## Crystals of space group I4/mmm compared by volume per atom and density

The table below gives the volume per atom and density of 12 crystals of space group I4/mmm, calculated with PBEsol in VASP 6.6.1. Unlike the other columns, the mean atomic mass needs no calculation, since the formula alone fixes it.

```
crystal	volume per atom (Å³)	density (g/cm³)	mean atomic mass (u)
ZrAl8Co4	13.49	5.14	42
Co2Ni3Si10	12.72	5.00	38
SrTa2Ag2Te7	29.33	7.35	130
Ag4Hg4Pd	18.33	13.49	149
GaRe3	14.42	18.10	157
CuBi2O4	13.55	9.55	78
Sn2Pb2Se3S	26.80	7.13	115
ZrBe12	8.94	2.85	15
ZrW2Si2	16.31	10.49	103
Cr4FeRu3N2	10.81	9.14	60
LaNi2As2	16.74	8.06	81
Ba2IrO4	15.02	8.39	76
```

Of all the crystals listed, GaRe3 has the highest density (18.10 g/cm³) and ZrBe12 the lowest (2.85 g/cm³). A higher density usually goes with a higher mean atomic mass in this table. This is a tendency, and it has exceptions. The tendency does not hold everywhere. Take CuBi2O4 and SrTa2Ag2Te7: CuBi2O4 has the higher density, 9.55 g/cm³ against 7.35 g/cm³, but its mean atomic mass of 78 u is lower than the 130 u of SrTa2Ag2Te7. For SrTa2Ag2Te7 the atoms are heavier than for CuBi2O4, but they also take up more room, 29.33 Å³ per atom against 13.55 Å³. Because density is mean atomic mass over volume per atom, the larger volume explains why SrTa2Ag2Te7 is the less dense of the two. The same thing happens for Cr4FeRu3N2 and Sn2Pb2Se3S. Although Cr4FeRu3N2 has the higher density of the two (9.14 g/cm³ compared with 7.13 g/cm³), its mean atomic mass (60 u) is lower than that of Sn2Pb2Se3S (115 u). Why is Sn2Pb2Se3S less dense than Cr4FeRu3N2 when its atoms are heavier? Its atoms occupy more space (26.80 Å³ against 10.81 Å³ per atom). With density given by mean atomic mass over volume per atom, this difference in volume decides the comparison.